Here we look at 21 crystals that contain gold. Their elastic constant C12, Young's modulus, Poisson's ratio and elastic constant C44, as listed below, are results of calculations with PET-MAD-S 1.6, performed in UPET.

| crystal | C12 (GPa) | Young's modulus (GPa) | Poisson's ratio | C44 (GPa) |
|---|---|---|---|---|
| CuAuPd2Sn (P3m1) | 118.83 | 34.28 | 0.45 | 2.1 |
| AuSbTe2 (R3m) | 32.43 | 51.51 | 0.31 | 22.9 |
| Ag2AuSn (P-3m1) | 73.28 | 52.52 | 0.40 | 22.3 |
| Cu4AuSn (F-43m) | 94.56 | 98.87 | 0.36 | 41.1 |
| InAuSn2 (P-3m1) | 45.61 | 38.14 | 0.36 | 13.4 |
| InCuAg2Au (R3m) | 80.10 | 46.47 | 0.41 | 30.8 |
| InAuPd2Sn2 (P-3m1) | 78.34 | 26.71 | 0.44 | 2.3 |
| Au4BrN (I-4m2) | 95.14 | 24.45 | 0.46 | 4.1 |
| Cu2AgAu (I4/mmm) | 96.76 | 100.82 | 0.36 | 61.7 |
| Au7Sn (Fm-3m) | 103.47 | 41.26 | 0.44 | 14.6 |
| Li2AuGe (F-43m) | 59.69 | 94.08 | 0.27 | 70.5 |
| AgAuSn (R3m) | 60.43 | 43.31 | 0.40 | 28.7 |
| ScAuC (P6_3mc) | 83.54 | 108.29 | 0.33 | 58.4 |
| AgAuPd6Sn4 (P-3m1) | 107.87 | 65.57 | 0.41 | 18.6 |
| LiAu4 (R-3m) | 103.05 | 64.71 | 0.39 | 15.1 |
| NaAuTe (P6_3/mmc) | 62.11 | 30.86 | 0.35 | 5.2 |
| NbAuGeC (R3m) | 80.78 | 54.19 | 0.43 | 7.6 |
| InCu2Au2Sn (I4mm) | 77.73 | 63.05 | 0.39 | 22.8 |
| InAuPdSn (P3m1) | 96.43 | 64.99 | 0.38 | 44.3 |
| Li3AuI4 (I4/mmm) | 23.46 | 31.69 | 0.30 | 10.0 |
| Ca2AuN (R3m) | 38.33 | 81.03 | 0.28 | 30.1 |

In most cases, a crystal whose Young's modulus is higher also has an elastic constant C44 that is higher. The tendency does not hold for every pair. Compare AgAuPd6Sn4 and InCuAg2Au: AgAuPd6Sn4 has the higher Young's modulus (65.57 GPa against 46.47 GPa), while its elastic constant C44 is lower (18.6 GPa against 30.8 GPa). A further exception concerns LiAu4 and AgAuSn: LiAu4 has the higher Young's modulus (64.71 GPa against 43.31 GPa), yet its elastic constant C44 is lower than that of AgAuSn (15.1 GPa against 28.7 GPa). The elastic constant C44 ranges from 2.1 GPa for CuAuPd2Sn to 70.5 GPa for Li2AuGe. For LiAu4 the Young's modulus is 64.71 GPa and for InAuPdSn it is 64.99 GPa, almost the same value. The elastic constant C44, on the other hand, is 15.1 GPa for LiAu4 and 44.3 GPa for InAuPdSn.